**Crystals that contain gold and their density and Fermi velocity**

This table covers 20 crystals that contain gold. For each, it gives the density and Fermi velocity. We calculated them with PBE+D3(BJ) in VASP.

```
crystal   structure  density (g/cm³)  mean Fermi velocity (×10⁵ m/s)
AlAuNCl         R3m            5.902                            2.07
GaAuSeS        P3m1            6.646                            3.14
Al3Au         Fm-3m            6.999                            9.52
AuSbPF         P3m1            7.333                            5.02
AlAuSeO        Pmm2            7.702                            5.59
AuSbSe2        P4mm            8.186                            9.44
Li2AuGe       F-43m            8.218                            9.95
Li2AuSn       F-43m            8.307                           10.75
AuBiPF         P3m1            8.342                            5.31
AuSe3        P4/mmm            8.376                           11.20
AuBiTe2        P3m1            8.415                            3.35
VAuO2          R-3m            8.728                            3.10
LiAlAuPb      F-43m            9.134                            9.10
AuSe       wurtzite            9.225                            4.92
InAuNF          R3m            9.311                            1.85
Ga3Au         Fm-3m            9.526                           11.06
AuBiNF         P3m1            9.745                            5.79
AuO2       fluorite           11.081                            3.24
LuAu      CsCl type           14.508                            7.12
AgAu3         P-3m1           16.930                           12.70
```

The Fermi velocity and the density show no clear relation in this table. The Fermi velocity is highest for AgAu3, at 12.70 ×10⁵ m/s. It is lowest for InAuNF, at 1.85 ×10⁵ m/s. Among these crystals, 3 contain nitrogen. Their mean Fermi velocity is 3.24 ×10⁵ m/s. For the rest it is 7.32 ×10⁵ m/s.